**Crystals of two elements: bulk modulus, volume per atom and transverse speed of sound**

This table gives bulk modulus, volume per atom and transverse speed of sound for 10 crystals of two elements. They were computed in the unnamed plane-wave code at the HSE06 level.

\begin{tabular}{lrrr}
\hline
crystal & bulk modulus (GPa) & volume per atom (Å³) & transverse speed of sound (km/s) \\
\hline
VN (WC type) & 385 & 8.3 & 6.800 \\
Mn2Al (I4/mmm) & 212 & 11.2 & 4.583 \\
ScN (zinc blende) & 152 & 14.4 & 3.849 \\
Al3Rh (P6\_3/mmc) & 150 & 15.1 & 3.581 \\
Ta3Ir (Pm-3n) & 265 & 16.9 & 2.837 \\
VPt2 (Immm) & 278 & 14.2 & 2.667 \\
K2O (antifluorite) & 31 & 21.8 & 2.435 \\
Y2S3 (P-3m1) & 72 & 23.3 & 2.018 \\
BiSb7 (R3m) & 36 & 31.9 & 1.877 \\
Au4W (I4/m) & 189 & 16.9 & 1.369 \\
\hline
\end{tabular}

A larger volume per atom is, as a rule, accompanied by a lower bulk modulus. The tendency does not hold for Ta3Ir and ScN. Although the volume per atom of Ta3Ir, 16.9 Å³, is larger than that of ScN, 14.4 Å³, its bulk modulus of 265 GPa is higher than the 152 GPa of ScN. At 385 GPa, the bulk modulus of VN is the highest in the table. The lowest is that of K2O, at 31 GPa.